This table gives calculated values, not measured ones: the mean nearest-neighbour distance, maximum zone-centre phonon frequency without LO shift and formation energy of 10 crystals that contain selenium, obtained with PBE+D3(BJ) in SIESTA.

| crystal | mean nearest-neighbour distance (Å) | max. phonon at Γ, no LO shift (cm⁻¹) | formation energy (eV/atom) |
|---|---|---|---|
| Mg3Zn2Se5 (Immm) | 2.66 | 288.2 | -0.9845 |
| Mg3Ag2Se4 (P-43m) | 2.65 | 298.0 | -0.7509 |
| MgZn3Se4 (Pmm2) | 2.49 | 320.2 | -0.7237 |
| MgHgTeSe (R3m) | 2.67 | 262.4 | -0.5489 |
| GaInSe2 (R3m) | 2.59 | 269.5 | -0.5217 |
| InSe (R3m) | 2.68 | 228.0 | -0.5072 |
| InSe (P6_3/mmc) | 2.69 | 227.1 | -0.5036 |
| MgCu2Se2 (P-4m2) | 2.51 | 305.9 | -0.3489 |
| Hg7Se6S (Imm2) | 2.64 | 264.3 | -0.2637 |
| Sb2Te2Se (R-3m) | 3.01 | 186.9 | -0.2076 |

Sb2Te2Se marks the lower end of the maximum zone-centre phonon frequency without LO shift values with 186.9 cm⁻¹, and MgZn3Se4 the upper end with 320.2 cm⁻¹. The table shows a tendency for the maximum zone-centre phonon frequency without LO shift to decrease as the mean nearest-neighbour distance increases. Mg3Zn2Se5 departs from this tendency: its mean nearest-neighbour distance is larger than that of Hg7Se6S (2.66 Å against 2.64 Å), yet its maximum zone-centre phonon frequency without LO shift is higher (288.2 cm⁻¹ against 264.3 cm⁻¹). Another exception involves Mg3Ag2Se4 and GaInSe2. The mean nearest-neighbour distance of Mg3Ag2Se4 is larger than that of GaInSe2, at 2.65 Å versus 2.59 Å, but its maximum zone-centre phonon frequency without LO shift of 298.0 cm⁻¹ is higher than the 269.5 cm⁻¹ of GaInSe2.